### Results for crystals that contain antimony: maximum atomic spin moment, Fermi velocity and density of states near the Fermi level

The table lists the maximum atomic spin moment, Fermi velocity and density of states near the Fermi level of 9 crystals that contain antimony, calculated with r2SCAN+rVV10 in VASP. The crystal structures come from a prior relaxation with PBE. Unlike the other columns, the mean atomic mass requires no calculation beyond the formula.

| crystal | max. spin moment of an atom (μB) | mean Fermi velocity (×10⁵ m/s) | DOS within 0.2 eV of the Fermi level (states/eV per atom) | mean atomic mass (u) |
|---|---|---|---|---|
| MnCuSb (half-Heusler) | 4.27 | 6.43 | 0.32 | 80 |
| MnPdSb (half-Heusler) | 4.19 | 8.52 | 0.30 | 94 |
| MnPtSb (half-Heusler) | 4.13 | 8.08 | 0.31 | 124 |
| MnNiSb (half-Heusler) | 3.96 | 7.62 | 0.29 | 78 |
| MnCrSb2 (P-3m1) | 3.69 | 5.71 | 0.41 | 88 |
| MnSb (NiAs type) | 3.65 | 6.06 | 0.41 | 88 |
| CrSb (NiAs type) | 3.27 | 5.04 | 0.42 | 87 |
| Cr2SbP (P-6m2) | 3.15 | 4.83 | 0.40 | 64 |
| CoAg2Sb (Heusler) | 1.95 | 5.47 | 0.25 | 99 |

MnCuSb has the largest maximum atomic spin moment in the table, at 4.27 μB, and CoAg2Sb the smallest, at 1.95 μB. A larger maximum atomic spin moment tends to go with a higher Fermi velocity in this table.

The tendency does not hold between MnCuSb and MnPtSb: the maximum atomic spin moment is 4.27 μB for MnCuSb and 4.13 μB for MnPtSb, but the Fermi velocity is 6.43 ×10⁵ m/s for MnCuSb and 8.08 ×10⁵ m/s for MnPtSb, so MnCuSb has the lower Fermi velocity. MnCuSb and MnPdSb have nearly the same maximum atomic spin moment (4.27 μB and 4.19 μB) but clearly different values of the Fermi velocity (6.43 ×10⁵ m/s and 8.52 ×10⁵ m/s). Averaged over the 6 crystals that contain manganese, the maximum atomic spin moment is 3.98 μB, compared with 2.79 μB for the rest. In the series MnNiSb 3.96 μB, MnPdSb 4.19 μB, MnPtSb 4.13 μB, one element moves down its group, and the maximum atomic spin moment rises at some steps and falls at others.